# Point defects in crystals that contain boron: gap between filled and empty levels and maximum atomic spin moment

For 6 point defects in crystals that contain boron, the gap between filled and empty levels and maximum atomic spin moment were calculated with LDA, using Quantum ESPRESSO 7.5, and the results are collected in the table. The structures used here had been relaxed beforehand with a different method, r2SCAN.

| crystal | crystal structure | defect | gap between filled and empty levels (eV) | max. spin moment of an atom (μB) |
|---|---|---|---|---|
| InBO3 | R-3c | 16.7% N | 0.396 | 0.42 |
| Al2GaB3N6 | P31m | B vacancy, cell of 35 atoms | 0.000 | 0.24 |
| B6PN5 | R3 | O-doped, cell of 48 atoms | 0.698 | 0.19 |
| AlBN2 | R3m | N vacancy (next to 1 B), cell of 27 atoms | 0.126 | 0.13 |
| LiBO2 | P2_1/c | Cl-doped, cell of 32 atoms | 0.713 | 0.11 |
| BN | – | S-doped, sheet, cell of 32 atoms | 0.201 | 0.05 |

The gap between filled and empty levels and the maximum atomic spin moment show no clear relation in this table.